The minimum direct gaps were calculated for 8 crystals that contain nitrogen. The method is HSE03. The program is the unnamed code. All structures had been relaxed with PBE first. That is a different method from the one used here. Note on the mean atomic mass: it is taken from the formula. It was not calculated.

```
crystal	minimum direct gap (eV)	mean atomic mass (u)
Sc3AlGaN5 (R3m)	2.559	30.16
YAl2N3 (P-3m1)	2.323	30.82
YGa2N3 (P-3m1)	2.283	45.06
Zr3Si3N8 (Imm2)	2.092	33.57
Zr3Sn3N8 (Imm2)	1.770	52.99
Y2ScAlN4 (P-42m)	1.740	38.22
GaInN2 (R-3m)	1.435	53.14
InBPN (P3m1)	0.421	42.65
```

The largest value of the minimum direct gap is 2.559 eV, for Sc3AlGaN5. The smallest is 0.421 eV, for InBPN. Crystals with a higher mean atomic mass mostly have a smaller minimum direct gap. One exception is YGa2N3. It has a higher mean atomic mass than Y2ScAlN4 (45.06 u against 38.22 u), but a larger minimum direct gap (2.283 eV against 1.740 eV). Compare also Zr3Sn3N8 with InBPN. Zr3Sn3N8 has the higher mean atomic mass of the two (52.99 u and 42.65 u). Even so, the minimum direct gap of Zr3Sn3N8 is larger: 1.770 eV, against 0.421 eV for InBPN. Split the table into the 3 crystals that contain aluminium and the rest. The mean minimum direct gap is 2.207 eV for the first group and 1.600 eV for the second.